Results for crystals that contain oxygen: elastic constant C12 and density

This entry records the elastic constant C12 and density of 11 crystals that contain oxygen. The values came from rigid-ion Morse calculations run in LAMMPS.

```json
[
  {"crystal": "Mg4TiSiO8", "structure": "P3m1", "C12 (GPa)": 82.2, "density (g/cm³)": 3.2},
  {"crystal": "Mg4SiGeO8", "structure": "P3m1", "C12 (GPa)": 80.9, "density (g/cm³)": 3.5},
  {"crystal": "MgSiO3", "structure": "R3c", "C12 (GPa)": 174.9, "density (g/cm³)": 3.7},
  {"crystal": "Mg2GeO4", "structure": "P-3m1", "C12 (GPa)": 79.9, "density (g/cm³)": 3.9},
  {"crystal": "CuScO2", "structure": "R-3m", "C12 (GPa)": 69.2, "density (g/cm³)": 4.6},
  {"crystal": "Sr4CaO5", "structure": "I4/m", "C12 (GPa)": 48.2, "density (g/cm³)": 4.8},
  {"crystal": "Sr3ZrTiO7", "structure": "I4mm", "C12 (GPa)": 64.2, "density (g/cm³)": 5.0},
  {"crystal": "BaSrTiO4", "structure": "I4mm", "C12 (GPa)": 76.1, "density (g/cm³)": 5.5},
  {"crystal": "ZnO", "structure": "zinc blende", "C12 (GPa)": 141.4, "density (g/cm³)": 5.8},
  {"crystal": "Cu2O", "structure": "Pn-3m", "C12 (GPa)": 113.9, "density (g/cm³)": 6.1},
  {"crystal": "BaSrZrGeO6", "structure": "F-43m", "C12 (GPa)": 135.8, "density (g/cm³)": 6.2}
]
```

Comparing the density with the elastic constant C12 gave no clear pattern for this set. MgSiO3 came out with the highest elastic constant C12 (174.9 GPa), while Sr4CaO5 had the lowest elastic constant C12 (48.2 GPa).